We calculated the work function, surface energy and density of states near the Fermi level of 9 films that contain zinc with r2SCAN in VASP. The results are collected in the table.

\begin{tabular}{lrrrrr}
\hline
crystal & crystal structure & film & work function (eV) & surface energy (J/m²) & DOS within 0.2 eV of the Fermi level (states/eV per atom) \\
\hline
ZnNi(110) & P4/mmm & 7.5 Å & 4.540 & 1.9 & 0.484 \\
ZnBe6Ni(11-20) & R-3m & 3.7 Å & 4.965 & 1.7 & 0.335 \\
Zr6ZnSb2(10-10) & P-62m & 13.2 Å & 3.661 & 1.7 & 0.931 \\
ZnGaCuIr(100) & I-4m2 & 9.5 Å & 4.526 & 1.6 & 0.319 \\
ZnCdPt2(110) & P4/mmm & 4.1 Å & 4.705 & 1.5 & 0.346 \\
ScZn(110) & CsCl type & 7.0 Å & 4.013 & 1.4 & 0.945 \\
Zn2C(001) & P4\_2/mnm & 6.6 Å & 5.053 & 1.4 & 0.196 \\
Th3LaZn2(110) & Fmm2 & 9.7 Å & 3.232 & 1.1 & 1.106 \\
Zn2Al7(10-10) & P-31m & 12.7 Å & 4.187 & 1.0 & 0.405 \\
\hline
\end{tabular}

Among these crystals, the density of states near the Fermi level is highest for Th3LaZn2(110), at 1.106 states/eV per atom, and lowest for Zn2C(001), at 0.196 states/eV per atom. The density of states near the Fermi level and the work function tend to run in opposite directions: a higher density of states near the Fermi level usually comes with a smaller work function. The tendency fails for ZnCdPt2(110) and ZnGaCuIr(100). Although ZnCdPt2(110) has the higher density of states near the Fermi level, 0.346 states/eV per atom against 0.319 states/eV per atom, its work function of 4.705 eV is larger than the 4.526 eV of ZnGaCuIr(100).